This table covers 8 crystals that contain tungsten. It gives their longitudinal speed of sound, transverse speed of sound and shear modulus, calculated with PET-OMat-S. The program was UPET.

| crystal | structure | longitudinal speed of sound (km/s) | transverse speed of sound (km/s) | shear modulus (GPa) |
|---|---|---|---|---|
| Pt2WMo | P4/mmm | 5.030 | 2.77 | 138 |
| RhIrW2 | Pmma | 5.210 | 2.87 | 151 |
| Fe2WB4 | Immm | 7.325 | 4.17 | 168 |
| Fe7Ni2W | Amm2 | 5.115 | 2.54 | 63 |
| HfW2SnN4O4 | Cm | 5.989 | 2.88 | 64 |
| RuWSi | half-Heusler | 5.622 | 2.61 | 71 |
| W5MoN6 | P-6m2 | 6.064 | 3.02 | 134 |
| Nb2W3Mo2 | C2/m | 5.295 | 2.67 | 95 |

The highest longitudinal speed of sound belongs to Fe2WB4, at 7.325 km/s. The lowest longitudinal speed of sound belongs to Pt2WMo, at 5.030 km/s. In most cases a higher longitudinal speed of sound goes with a higher transverse speed of sound. This is a tendency, not a law. Compare RuWSi and Pt2WMo. The longitudinal speed of sound of RuWSi is higher: 5.622 km/s against 5.030 km/s. But its transverse speed of sound is lower: 2.61 km/s against 2.77 km/s.